Listed here are 9 crystals of space group P6_3/mmc that contain oxygen together with their formation energy and band gap. The values come from PBE calculations run in SIESTA. Unlike the other columns, the mean atomic mass is taken from the formula, not calculated.

```
crystal  mean atomic mass (u)  formation energy (eV/atom)  band gap (eV)
LaAlO3                   42.8                      -3.187          3.205
NaNiO2                   28.4                      -0.920          0.000
YAlO3                    32.8                      -3.282          3.553
RbScO2                   40.6                      -2.791          3.446
LaAuO2                   92.0                      -2.200          2.767
NiAgO2                   49.6                      -0.658          0.000
NiAuO2                   71.9                      -0.603          0.000
LuYO3                    62.4                      -3.558          3.182
YMnO3                    38.4                      -2.820          0.000
```

On the whole, the formation energy and the band gap move in opposite directions: a higher formation energy mostly goes with a smaller band gap. One exception is RbScO2. Its formation energy of -2.791 eV/atom is higher than the -3.558 eV/atom of LuYO3, but its band gap, 3.446 eV, is larger than that of LuYO3, 3.182 eV.

LaAuO2 and YMnO3 likewise depart from the pattern. The formation energy is higher for LaAuO2 (-2.200 eV/atom) than for YMnO3 (-2.820 eV/atom), whereas the band gap is larger for LaAuO2 (2.767 eV) than for YMnO3 (0.000 eV). The 3 crystals that contain nickel have a mean band gap of 0.000 eV, while the others have a mean of 2.692 eV. Compare RbScO2 (formation energy -2.791 eV/atom, band gap 3.446 eV) with YMnO3 (formation energy -2.820 eV/atom, band gap 0.000 eV): the first property is nearly equal, the second is not.